# Computed minimum direct gaps of selected crystals of space group P4/nmm that contain antimony

We calculated the minimum direct gaps of 10 crystals of space group P4/nmm that contain antimony with HSE06, using VASP. The results are summarized in the table. Before these calculations, all structures were relaxed with PBEsol. The column for mean atomic mass needs no calculation, since the formula determines it.

\begin{tabular}{lrr}
\hline
crystal & mean atomic mass (u) & minimum direct gap (eV) \\
\hline
CaLiSb & 56.3 & 1.5 \\
NaMgSb & 56.4 & 1.7 \\
CaZnSbF & 61.6 & 1.1 \\
NaCaSb & 61.6 & 2.0 \\
KMgSb & 61.7 & 2.0 \\
KMnSb & 71.9 & 1.8 \\
SrZnSbF & 73.4 & 0.6 \\
NaCdSb & 85.7 & 0.9 \\
KCdSb & 91.1 & 0.4 \\
RbCdSb & 106.5 & 0.3 \\
\hline
\end{tabular}

Crystals with a larger minimum direct gap tend to have a lower mean atomic mass. Compare KMgSb with CaLiSb: the minimum direct gap is 2.0 eV for KMgSb and 1.5 eV for CaLiSb, so KMgSb has the larger minimum direct gap. Its mean atomic mass, however, is higher, 61.7 u against 56.3 u. The 3 crystals that contain cadmium have a mean minimum direct gap of 0.5 eV, while the others have a mean of 1.5 eV.